Results for films that contain zirconium: surface energy and mean nearest-neighbour distance

Here we summarize PET-MAD-S 1.6 calculations in UPET of the surface energy and mean nearest-neighbour distance for 7 films that contain zirconium.

| crystal | crystal structure | film | surface energy (J/m²) | mean nearest-neighbour distance (Å) |
|---|---|---|---|---|
| ZrAu2(110) | I4/mmm | 5.0 Å | 1.28 | 2.86 |
| ZrTaCu(100) | I4mm | 8.6 Å | 2.21 | 2.71 |
| Zr2Rh2BiSb(11-20) | R3m | 9.0 Å | 1.59 | 2.65 |
| ZrHf2C3(001) | Immm | 14.9 Å | 3.79 | 2.27 |
| ZrHfMo2C4(010) | C2/m | 4.7 Å | 3.18 | 2.13 |
| ZrHf4C5(100) | C2/m | 4.7 Å | 4.15 | 2.13 |
| ZrTa2C3(10-10) | P-3m1 | 8.4 Å | 3.90 | 2.09 |

As a rule, the surface energy is lower where the mean nearest-neighbour distance is larger, with some exceptions. The trend does not hold for ZrTaCu(100) and Zr2Rh2BiSb(11-20). With 2.71 Å against 2.65 Å, ZrTaCu(100) has the larger mean nearest-neighbour distance, and still its surface energy, at 2.21 J/m², is higher than that of Zr2Rh2BiSb(11-20), at 1.59 J/m².

The surface energy spans from 1.28 J/m² for ZrAu2(110) to 4.15 J/m² for ZrHf4C5(100). Averaged over the 4 crystals that contain carbon, the surface energy is 3.75 J/m². For the rest of the table it is 1.69 J/m².